For 9 crystals of space group Pmm2, the density of states near the Fermi level and Fermi velocity were calculated with PBE+D3(BJ) using VASP 6.6.1. The results are collected in the following table. The mean atomic mass listed in the table is not a result of the calculations but follows directly from the chemical formula.

```
crystal   mean atomic mass (u)  DOS within 0.2 eV of the Fermi level (states/eV per atom)  mean Fermi velocity (×10⁵ m/s)
GaAuSeS                   94.4                                                       0.15                             3.3
AlBPN                     20.7                                                       0.16                             8.4
AlBAsN                    31.7                                                       0.20                             8.3
ScAgSeO                   61.9                                                       0.23                             6.7
InAgSeO                   79.4                                                       0.23                             4.1
HgSnTeSe                 131.5                                                       0.23                             6.9
AlBSbN                    43.4                                                       0.24                             7.3
Cu2TeSe                   83.4                                                       0.44                             5.3
MnFeTeSe                  79.3                                                       0.51                             3.7
```

There is a general tendency for the Fermi velocity to be lower in crystals with a higher mean atomic mass. Not every pair follows the trend, however. HgSnTeSe has a higher mean atomic mass than MnFeTeSe, with 131.5 u compared with 79.3 u, but its Fermi velocity of 6.9 ×10⁵ m/s is higher than the 3.7 ×10⁵ m/s of MnFeTeSe.

At the two ends of the range in Fermi velocity are GaAuSeS, with 3.3 ×10⁵ m/s, and AlBPN, with 8.4 ×10⁵ m/s. The 6 crystals that contain selenium have a mean Fermi velocity of 5.0 ×10⁵ m/s, compared with 8.0 ×10⁵ m/s for the remaining ones. Descending one group of the periodic table gives the series AlBPN 8.4 ×10⁵ m/s, AlBAsN 8.3 ×10⁵ m/s, AlBSbN 7.3 ×10⁵ m/s. The Fermi velocity decreases steadily along it.